Computed values of maximum gap near the Fermi level and defect formation energy for point defects in crystals that contain silicon

For 8 point defects in crystals that contain silicon, the maximum gap near the Fermi level and defect formation energy were calculated with PBE, using ABINIT 10.8.3, and are given below.

```
crystal,crystal structure,defect,max. gap near the Fermi level (eV),defect formation energy (eV)
Si2GeSn3N8,Pm,"Ge-on-Si antisite (site 2 of 2), cell of 28 atoms",1.11,2.059
SiSn3O8,R-3,"O vacancy (next to 3 Sn), cell of 23 atoms",1.08,2.829
SiGe2SnO8,Cmm2,"O vacancy (next to 2 Ge and 1 Sn), cell of 23 atoms",1.45,3.904
Si2TeS3,C2,"S-on-Te antisite, cell of 36 atoms",2.24,-0.878
SiC,wurtzite,"Li interstitial, +1.5% biaxial strain in the (0001) plane, cell of 37 atoms",2.39,2.838
SiCO4,C222_1,"O interstitial, cell of 25 atoms",4.94,2.213
PtSiS,P2_13,"Si vacancy, cell of 23 atoms",0.61,3.762
Mg2SiGeO6,R3,"Ge-on-Mg antisite (site 1 of 2), cell of 40 atoms",2.58,5.226
```

The maximum gap near the Fermi level ranged from 0.61 eV for the Si vacancy in PtSiS to 4.94 eV for the O interstitial in SiCO4. The maximum gaps near the Fermi level did not follow the defect formation energies in any clear way. Splitting the table into the 3 crystals that contain tin and the rest gave mean maximum gaps near the Fermi level of 1.21 eV and 2.55 eV. The defects were neutral, and their energies were for atoms exchanged with the pure elements.